Calculated volume per atom, minimum direct gap and density of crystals of space group Cm

Below are the volume per atom, minimum direct gap and density of 13 crystals of space group Cm. All values come from calculations with PBEsol in VASP.

```json
[
  {"crystal": "Cd10TeSe8S", "volume per atom (Å³)": 28.43, "minimum direct gap (eV)": 0.291, "density (g/cm³)": 5.595},
  {"crystal": "YAl2Ga2InAs6", "volume per atom (Å³)": 25.24, "minimum direct gap (eV)": 0.595, "density (g/cm³)": 4.643},
  {"crystal": "Y2AlGaAs4", "volume per atom (Å³)": 27.84, "minimum direct gap (eV)": 0.604, "density (g/cm³)": 4.281},
  {"crystal": "HfGeSn2P4", "volume per atom (Å³)": 25.27, "minimum direct gap (eV)": 0.672, "density (g/cm³)": 5.031},
  {"crystal": "Al5SbAs5P", "volume per atom (Å³)": 23.42, "minimum direct gap (eV)": 0.768, "density (g/cm³)": 3.913},
  {"crystal": "Al2GaIn3N6", "volume per atom (Å³)": 13.06, "minimum direct gap (eV)": 0.872, "density (g/cm³)": 5.849},
  {"crystal": "Zr2SiGe3N8", "volume per atom (Å³)": 11.02, "minimum direct gap (eV)": 1.093, "density (g/cm³)": 5.816},
  {"crystal": "CrW3O12", "volume per atom (Å³)": 13.62, "minimum direct gap (eV)": 1.182, "density (g/cm³)": 6.061},
  {"crystal": "Al5InAs5P", "volume per atom (Å³)": 23.25, "minimum direct gap (eV)": 1.435, "density (g/cm³)": 3.900},
  {"crystal": "Al3B3P2N4", "volume per atom (Å³)": 10.68, "minimum direct gap (eV)": 1.581, "density (g/cm³)": 2.997},
  {"crystal": "Al2AsN", "volume per atom (Å³)": 15.71, "minimum direct gap (eV)": 1.649, "density (g/cm³)": 3.775},
  {"crystal": "Mg2ZnCdS4", "volume per atom (Å³)": 22.21, "minimum direct gap (eV)": 2.080, "density (g/cm³)": 3.315},
  {"crystal": "Mg2Zn2SiGeO8", "volume per atom (Å³)": 11.45, "minimum direct gap (eV)": 2.132, "density (g/cm³)": 4.229}
]
```

With 28.43 Å³, the volume per atom of Cd10TeSe8S is the largest in the table. The volume per atom of Al3B3P2N4, 10.68 Å³, is the smallest. The volume per atom mostly runs against the minimum direct gap: crystals with a larger minimum direct gap generally show a smaller volume per atom. Compare Mg2ZnCdS4 with Zr2SiGe3N8: the minimum direct gap is larger for Mg2ZnCdS4 (2.080 eV) than for Zr2SiGe3N8 (1.093 eV), while the volume per atom of Mg2ZnCdS4 (22.21 Å³) is larger than that of Zr2SiGe3N8 (11.02 Å³). This is an exception to the tendency. Among the crystals, 4 contain nitrogen. Their mean volume per atom is 12.62 Å³, while the other crystals have a mean of 22.30 Å³.